Computed defect formation energy and outward shift of the neighbours of selected aluminium vacancies

The table below lists the defect formation energy and outward shift of the neighbours of 12 aluminium vacancies, calculated with PBE in VASP 6.6.1.

| crystal | crystal structure | defect | defect formation energy (eV) | mean outward shift of neighbours (Å) |
|---|---|---|---|---|
| AlInAsP | Pm | Al vacancy (site 2 of 3), cell of 23 atoms | 3.9 | -0.259 |
| Al5CuWMo | P4/mmm | Al vacancy (next to 6 Al, 2 Cu, 2 Mo and 2 W), cell of 31 atoms | 2.9 | -0.061 |
| Al6Cu | C2/m | Al vacancy (next to 10 Al and 2 Cu), cell of 27 atoms | 0.6 | -0.055 |
| Al3Ni2 | P-3m1 | Al vacancy (6-fold site), cell of 29 atoms | 1.8 | -0.053 |
| NbAl6Mo | P4/mmm | Al vacancy (next to 8 Al and 4 Nb), cell of 31 atoms | 1.1 | -0.046 |
| AlPt3 | I4/mcm | Al vacancy, cell of 31 atoms | 1.0 | -0.022 |
| Al5GaN6 | R3 | Al vacancy (site 1 of 3), cell of 47 atoms | 9.0 | 0.218 |
| Al2GaN3 | P3m1 | Al vacancy (site 1 of 4), cell of 47 atoms | 8.7 | 0.225 |
| ScAlGa2O6 | R3 | Al vacancy, cell of 39 atoms | 11.3 | 0.231 |
| Al2Ga3InN6 | P3m1 | Al vacancy (site 1 of 2), cell of 35 atoms | 8.3 | 0.326 |
| InAlN2 | P3m1 | Al vacancy (site 1 of 3), cell of 35 atoms | 8.3 | 0.419 |
| Al3PN2 | P3m1 | Al vacancy (site 6 of 6), cell of 35 atoms | 0.5 | 0.451 |

Knowing the defect formation energy of a crystal in this table tells us little about its outward shift of the neighbours. The Al vacancy in ScAlGa2O6 has the highest defect formation energy in the table, at 11.3 eV, whereas the lowest defect formation energy belongs to the Al vacancy in Al3PN2, at 0.5 eV.

All defects are neutral, and their energies refer to atoms exchanged with the pure elements.